**Calculated density, bulk modulus and elastic constant C33 of crystals of space group R3m**

Calculations with optB88-vdW in CP2K were carried out for 15 crystals of space group R3m. The table gives the resulting density, bulk modulus and elastic constant C33.

| crystal | density (g/cm³) | bulk modulus (GPa) | C33 (GPa) |
|---|---|---|---|
| InS | 4.49 | 30.1 | 36.7 |
| LiAgCl2 | 3.24 | 25.0 | 47.9 |
| ReTeS | 8.86 | 45.9 | 61.2 |
| Al2SbAs | 3.88 | 56.3 | 116.6 |
| GeSb2Te2S2 | 5.37 | 40.0 | 51.9 |
| BiSbTe2Se | 6.56 | 30.4 | 33.5 |
| InBSb2 | 5.56 | 48.1 | 109.5 |
| WTe2 | 8.98 | 36.8 | 36.8 |
| BiSbTeSe2 | 6.53 | 34.2 | 39.5 |
| GaInSe2 | 5.05 | 28.8 | 40.2 |
| In2SbAs | 5.28 | 40.8 | 78.2 |
| B2PN | 3.10 | 210.6 | 591.4 |
| InSnPBr | 5.04 | 29.3 | 38.3 |
| ReSeS | 8.52 | 42.5 | 54.3 |
| InSe | 5.22 | 26.2 | 33.1 |

- On the whole, the elastic constant C33 is higher where the bulk modulus is higher, though the tendency is not strict.
- Comparing BiSbTe2Se with LiAgCl2 gives a counterexample. The bulk modulus is higher for BiSbTe2Se (30.4 GPa against 25.0 GPa), while the elastic constant C33 is lower (33.5 GPa against 47.9 GPa).
- Likewise, WTe2 does not follow the tendency when set beside GaInSe2. Its bulk modulus is higher (36.8 GPa against 28.8 GPa for GaInSe2), and yet its elastic constant C33 (36.8 GPa) is lower than that of GaInSe2 (40.2 GPa).